Calculations with SCAN in GPAW 26.7.0 gave the density of states near the Fermi level and work function of 7 films with (111) faces, which the table reports. All calculations start from structures relaxed earlier with PBEsol.

```json
[
  {"crystal": "CuAu3(111)", "crystal structure": "Cu3Au type", "film": "9.2 Å", "DOS within 0.2 eV of the Fermi level (states/eV per atom)": 0.2, "work function (eV)": 5.14},
  {"crystal": "Cu3Au(111)", "crystal structure": "Cu3Au type", "film": "8.6 Å", "DOS within 0.2 eV of the Fermi level (states/eV per atom)": 0.3, "work function (eV)": 5.02},
  {"crystal": "In(111)", "crystal structure": "bcc", "film": "10.7 Å", "DOS within 0.2 eV of the Fermi level (states/eV per atom)": 0.5, "work function (eV)": 3.98},
  {"crystal": "TiAl2(111)", "crystal structure": "fluorite", "film": "17.8 Å", "DOS within 0.2 eV of the Fermi level (states/eV per atom)": 0.8, "work function (eV)": 4.55},
  {"crystal": "Au2Rh3(111)", "crystal structure": "–", "film": "11 Å, Au at the surface", "DOS within 0.2 eV of the Fermi level (states/eV per atom)": 1.0, "work function (eV)": 5.32},
  {"crystal": "Mo(111)", "crystal structure": "bcc", "film": "5.4 Å", "DOS within 0.2 eV of the Fermi level (states/eV per atom)": 1.1, "work function (eV)": 4.03},
  {"crystal": "Rh(111)", "crystal structure": "–", "film": "11 Å, Rh at the surface", "DOS within 0.2 eV of the Fermi level (states/eV per atom)": 1.4, "work function (eV)": 5.16}
]
```

The density of states near the Fermi level ranges from 0.2 states/eV per atom for CuAu3(111) to 1.4 states/eV per atom for Rh(111). In this set, the work function does not follow the density of states near the Fermi level in any clear way.